# Data for films that contain gallium: calculated mean nearest-neighbour distance and surface energy

We calculated the mean nearest-neighbour distance and surface energy of 12 films that contain gallium with PET-MAD-S 1.6+D3(BJ). The calculations were run in UPET 0.3.1, and the results are collected in the table below.

| crystal | crystal structure | film | mean nearest-neighbour distance (Å) | surface energy (J/m²) |
|---|---|---|---|---|
| GaInSb2(11-20) | P3m1 | 9.1 Å | 2.6806 | 0.54 |
| AlGa2InSb4(11-20) | P3m1 | 8.8 Å | 2.6547 | 0.61 |
| Al3GaSb4(11-20) | R3m | 11.0 Å | 2.6425 | 0.76 |
| GaIn5P6(10-10) | P31m | 18.7 Å | 2.4606 | 0.81 |
| GaAlAs2(11-20) | P3m1 | 10.0 Å | 2.4263 | 0.85 |
| Ga3AsP2(010) | Imm2 | 5.8 Å | 2.3527 | 1.06 |
| Al2GaP3(100) | I-4m2 | 7.7 Å | 2.3265 | 1.12 |
| AlGa4P5(11-20) | R3m | 3.8 Å | 2.2889 | 0.88 |
| Ga2S3(11-20) | R-3c | 12.4 Å | 2.2596 | 0.39 |
| GaInN2(10-10) | R-3m | 4.5 Å | 1.9787 | 1.96 |
| Ga2O3(0001) | R-3c | 11.2 Å | 1.8779 | 1.45 |
| GaN(10-10) | wurtzite | 5.6 Å | 1.8410 | 1.92 |

- The mean nearest-neighbour distance ranges from 1.8410 Å for GaN(10-10) to 2.6806 Å for GaInSb2(11-20).
- As a rule, crystals with a higher surface energy have a smaller mean nearest-neighbour distance, though the tendency is not strict.
- GaIn5P6(10-10) and Ga2S3(11-20) show an exception. The surface energy is higher for GaIn5P6(10-10) (0.81 J/m², against 0.39 J/m² for Ga2S3(11-20)), yet the mean nearest-neighbour distance of GaIn5P6(10-10) is larger: 2.4606 Å against 2.2596 Å.